Crystals of space group Imma that contain nickel: calculated bulk modulus, lattice parameter c, Young's modulus and mean nearest-neighbour distance

This table gives the bulk modulus, lattice parameter c, Young's modulus and mean nearest-neighbour distance of 7 crystals of space group Imma that contain nickel. Every value was computed with PET-OMat-S using UPET.

| crystal | bulk modulus (GPa) | c (Å) | Young's modulus (GPa) | mean nearest-neighbour distance (Å) |
|---|---|---|---|---|
| Li2NiP2O7 | 30.6 | 6.96 | 47.2 | 1.651 |
| YNiIr | 152.7 | 7.36 | 162.6 | 2.720 |
| MnZnNiO4 | 154.5 | 8.49 | 178.8 | 1.952 |
| TiZnNiO4 | 161.2 | 8.51 | 186.3 | 1.986 |
| Al4CoNi2Rh | 165.5 | 8.29 | 150.4 | 2.509 |
| HfCoNi | 173.2 | 6.91 | 192.9 | 2.562 |
| MnFeNi5Pt | 178.7 | 7.25 | 236.5 | 2.502 |

Bulk modulus and Young's modulus tend to rise together here: where the bulk modulus is higher, the Young's modulus is usually higher too. Al4CoNi2Rh and MnZnNiO4 run against this tendency: Al4CoNi2Rh has the higher bulk modulus of the two (165.5 GPa against 154.5 GPa), yet its Young's modulus is lower (150.4 GPa against 178.8 GPa). MnFeNi5Pt has the highest Young's modulus in the table, at 236.5 GPa, and Li2NiP2O7 the lowest, at 47.2 GPa.